The table lists the density, volume per atom, band gap and effective hole mass of 11 crystals of space group I-4m2. All values were calculated with vdW-DF-C09 in SIESTA.

| crystal | density (g/cm³) | volume per atom (Å³) | band gap (eV) | hole mass (mₑ) |
|---|---|---|---|---|
| Zn2HgTe3 | 6.32 | 31.286 | 0.43 | 0.09 |
| Lu2VAsS8 | 4.37 | 23.196 | 0.45 | 1.10 |
| Cd3TeSe2 | 5.66 | 30.452 | 0.48 | 0.14 |
| InSi2SbO8 | 5.26 | 11.071 | 0.56 | 2.72 |
| Al2CuAsSe2 | 4.32 | 22.461 | 0.76 | 0.34 |
| Al2CuPSe2 | 3.92 | 21.619 | 1.03 | 0.45 |
| VInSi2O8 | 4.73 | 10.240 | 1.11 | 2.07 |
| Si4GeC5 | 3.74 | 10.872 | 1.33 | 0.47 |
| Mg3TeSe2 | 3.42 | 28.992 | 2.12 | 0.76 |
| Mg4CdS5 | 2.62 | 23.409 | 2.74 | 0.74 |
| NbInSi2O8 | 5.05 | 10.740 | 2.83 | 2.31 |

Of all entries, the effective hole mass of InSi2SbO8 is largest (2.72 mₑ). That of Zn2HgTe3 is smallest (0.09 mₑ). The effective hole mass and the volume per atom tend to move in opposite directions. A larger effective hole mass is mostly found with a smaller volume per atom. Against this tendency, the volume per atom of Lu2VAsS8 (23.196 Å³) is larger than that of Si4GeC5 (10.872 Å³), although Lu2VAsS8 has a larger effective hole mass (1.10 mₑ against 0.47 mₑ). The crystals that contain indium number 3. A mean effective hole mass of 2.37 mₑ is found for them, against 0.51 mₑ for the rest.